This table holds calculated density, mean nearest-neighbour distance and formation energy of 9 crystals of three elements. Method: r2SCAN, program: VASP. Mean atomic mass is fixed by the formula, so it is not a result of these calculations.

\begin{tabular}{lrrrrr}
\hline
crystal & structure & density (g/cm³) & mean nearest-neighbour distance (Å) & formation energy (eV/atom) & mean atomic mass (u) \\
\hline
PdPtSi4 & Fdd2 & 7.187 & 2.39 & -0.30 & 69 \\
KHgCl3 & cubic perovskite & 3.914 & 2.86 & -1.30 & 69 \\
Hf3TiO8 & C222 & 7.440 & 2.00 & -3.75 & 59 \\
Ca2MgSe3 & P-3m1 & 3.903 & 2.87 & -2.01 & 57 \\
VCrB2 & P-1 & 6.019 & 1.97 & -0.65 & 31 \\
Al3Cu2Ag & Fmm2 & 5.932 & 2.50 & -0.07 & 53 \\
K2Ag4S3 & C2/m & 4.883 & 2.68 & -0.61 & 67 \\
NaBiF6 & Fm-3m & 3.731 & 2.04 & -2.32 & 43 \\
LaCrSe3 & R-3c & 6.046 & 2.62 & -1.49 & 86 \\
\hline
\end{tabular}

Formation energy ranges from -3.75 eV/atom for Hf3TiO8 to -0.07 eV/atom for Al3Cu2Ag. The formation energy does not follow the density in any clear way here.